# Band gap and effective electron mass for a set of crystals that contain calcium

Using the unnamed code at the r2SCAN level, we obtained the band gap and effective electron mass of 10 crystals that contain calcium, as listed below. All calculations were performed on structures relaxed beforehand with PBEsol. The mean atomic mass is not a calculated quantity but follows directly from the chemical formula.

```
crystal      structure  band gap (eV)  mean atomic mass (u)  electron mass (mₑ)
SrCa2F6          P-3m1          7.819                  31.3                 0.6
Sr2CaF6           Immm          7.737                  36.6                 0.5
Ca4BrClF6           Pm          5.700                  32.5                 0.6
Ba2CaHf3O9        Cmmm          4.242                  66.3                 0.5
Ba2CaZr3O9        Cmmm          3.806                  48.8                 0.5
BaCaZr2O6           Pm          3.721                  45.6                 0.6
BaCaTi2O6           Pm          2.581                  36.9                 0.7
Ba2CaSn3O9        Cmmm          1.929                  54.3                 0.2
Ba2Ca3As2O2     I4/mmm          1.505                  64.1                 0.6
Ca4ZrHf3S12         Pm          0.840                  58.6                 0.5
```

Of all entries, SrCa2F6 has the largest band gap (7.819 eV) and Ca4ZrHf3S12 the smallest (0.840 eV). Across the table, mean atomic mass and band gap broadly move in opposite directions. Exceptions do occur. Ba2CaHf3O9 has a higher mean atomic mass than BaCaTi2O6 (66.3 u against 36.9 u), yet its band gap is larger (4.242 eV against 2.581 eV). A mean band gap of 7.085 eV is found for the 3 crystals that contain fluorine, and one of 2.661 eV for all others. For Sr2CaF6 and BaCaTi2O6, the mean atomic mass is nearly identical (36.6 u, 36.9 u), while the band gap differs clearly (7.737 eV, 2.581 eV).